Using PET-MAD-S 1.6 as implemented in UPET 0.3.1, the density and volume per atom were calculated for 7 crystals of space group Imm2. The results are shown below.

\begin{tabular}{lrr}
\hline
crystal & density (g/cm³) & volume per atom (Å³) \\
\hline
InSbTe2Se & 6.50 & 29.2 \\
Si2Ge & 3.40 & 21.0 \\
Al2InSb3 & 4.74 & 31.2 \\
LiNbSe3 & 5.07 & 22.1 \\
HfWSbP & 11.38 & 18.8 \\
MgZnHgTe3 & 5.74 & 32.4 \\
ZnTl3 & 10.33 & 27.3 \\
\hline
\end{tabular}

The volume per atom does not follow the density in any clear way for these crystals. Density is the mean atomic mass divided by the volume per atom. With the mass in u and the volume in Å³, multiplying by 1.6605 gives the density in g/cm³. Looking down the volume per atom column, the largest value belongs to MgZnHgTe3 (32.4 Å³) and the smallest to HfWSbP (18.8 Å³).